# Screening of crystals of space group P-6m2 by elastic constant C13 and elastic constant C33

Here are 18 crystals of space group P-6m2 with their elastic constant C13 and elastic constant C33. Every value was computed with PET-OMat-S, and the runs were done in UPET 0.3.1.

<table>
<tr><th>crystal</th><th>C13 (GPa)</th><th>C33 (GPa)</th></tr>
<tr><td>Y2MnFeO6</td><td>123</td><td>231</td></tr>
<tr><td>ZrVCo6Ge5</td><td>103</td><td>399</td></tr>
<tr><td>Pt9Re</td><td>203</td><td>371</td></tr>
<tr><td>ZrHfAl3C4</td><td>88</td><td>339</td></tr>
<tr><td>CoCu2Ag</td><td>83</td><td>210</td></tr>
<tr><td>Li2TiZnO4</td><td>60</td><td>179</td></tr>
<tr><td>Y2MgS4</td><td>37</td><td>117</td></tr>
<tr><td>Co3Ni2Cu3</td><td>78</td><td>279</td></tr>
<tr><td>Al2Ni7Sn2</td><td>70</td><td>261</td></tr>
<tr><td>TaNb4N5</td><td>151</td><td>759</td></tr>
<tr><td>MnGa2GeO6</td><td>56</td><td>120</td></tr>
<tr><td>ScV2N2Cl</td><td>64</td><td>372</td></tr>
<tr><td>Mn2AlAs3</td><td>62</td><td>93</td></tr>
<tr><td>Ti4AlInC2</td><td>51</td><td>263</td></tr>
<tr><td>CdNi6Hg2Pb3</td><td>55</td><td>138</td></tr>
<tr><td>Al7Ag</td><td>57</td><td>109</td></tr>
<tr><td>Eu3BiP</td><td>13</td><td>57</td></tr>
<tr><td>Zr5C2N3</td><td>86</td><td>529</td></tr>
</table>

As a rule, though not without exceptions, a crystal with a higher elastic constant C13 in this table also has a higher elastic constant C33. Compare Y2MnFeO6 with ScV2N2Cl: the elastic constant C13 is higher for Y2MnFeO6 (123 GPa against 64 GPa), while the elastic constant C33 is lower (231 GPa against 372 GPa). Pt9Re stands out with the highest elastic constant C13 in the table (203 GPa), and Eu3BiP has the lowest elastic constant C13 (13 GPa).